This table contains 9 sheets that contain oxygen. Their layer spacing and electron affinity were computed with PBE+D3(BJ) in VASP.

| crystal | form | layer spacing (Å) | electron affinity (eV) |
|---|---|---|---|
| NiO2 | 4 layers | 4.449 | 7.09 |
| Ge2CO2 | 5 layers | 6.220 | 6.03 |
| SnO2 | parallel, O over O | 5.200 | 5.91 |
| PtO2 | parallel, O over O | 4.845 | 5.39 |
| AsPO4 | 3 layers | 4.170 | 4.62 |
| Hg3B2O6 | 2 layers | 2.364 | 3.57 |
| SbPO4 | 2 layers | 5.144 | 2.43 |
| CaH2O2 | 4 layers | 4.781 | 1.06 |
| LiPH2O2 | 2 layers | 6.026 | 0.90 |

The layer spacing shows no clear dependence on the electron affinity among these crystals. For the 3 crystals that contain phosphorus, the mean electron affinity amounts to 2.65 eV. For all others it is 4.84 eV.